### Results for point defects in crystals that contain titanium: maximum atomic spin moment and density of states near the Fermi level

Listed below are 9 point defects in crystals that contain titanium with their maximum atomic spin moment and density of states near the Fermi level. All values were computed with PBEsol using the unnamed plane-wave code.

```
crystal,crystal structure,defect,max. spin moment of an atom (μB),DOS within 0.4 eV of the Fermi level (states/eV per atom)
Ti3Co7Mo3,R3m,14.3% Fe,1.1,1.3
Ti2NbAl9,C2/m,"Mn-doped, cell of 36 atoms",2.1,0.4
TiIr3,Cu3Au type,"Mn-doped, cell of 32 atoms",1.9,0.7
Sr2TiMoO6,I4/m,"Fe-doped, cell of 40 atoms",3.3,0.3
ZrTi2Cr2N5,R3m,20% C,2.1,0.4
Ti2CrN3,Immm,10% Bi,1.8,0.4
Ti2GaN,P6_3/mmc,"Fe-doped, cell of 32 atoms",2.2,0.5
ZrTi5CrN7,I4mm,20% Fe,1.9,0.5
TiCo,CsCl type,"far pair of Fe dopants, cell of 32 atoms",0.9,1.0
```

A larger maximum atomic spin moment generally goes with a lower density of states near the Fermi level. The trend does not hold for Fe-doped Ti2GaN against Ti2CrN3 with 10% Bi. Although Fe-doped Ti2GaN has a larger maximum atomic spin moment, 2.2 μB compared with 1.8 μB, its density of states near the Fermi level of 0.5 states/eV per atom is higher than the 0.4 states/eV per atom of Ti2CrN3 with 10% Bi.